The table lists the ionisation energy, band gap and electron affinity of 6 sheets that contain oxygen. All values were calculated with PBE+D3 in CP2K 2026.2. Structural relaxation was done separately, with PBE+D3(BJ).

```
crystal           form  ionisation energy (eV)  band gap (eV)  electron affinity (eV)
SnO           2 layers                   4.508            1.0                     3.5
BiIO          2 layers                   6.269            1.6                     4.6
Hg2GeO4       2 layers                   6.732            2.2                     4.5
ZnSn2O3   single layer                   5.149            2.3                     2.8
InClO         2 layers                   7.727            2.5                     5.2
CdBiClO2      2 layers                   7.022            3.0                     4.0
```

The electron affinity largely follows the ionisation energy. Crystals with a higher ionisation energy mostly show a larger electron affinity. Compare CdBiClO2 with BiIO. The ionisation energy of CdBiClO2 is higher, at 7.022 eV against 6.269 eV. But its electron affinity is smaller, at 4.0 eV against 4.6 eV. The electron affinity is largest for InClO, at 5.2 eV, and smallest for ZnSn2O3, at 2.8 eV.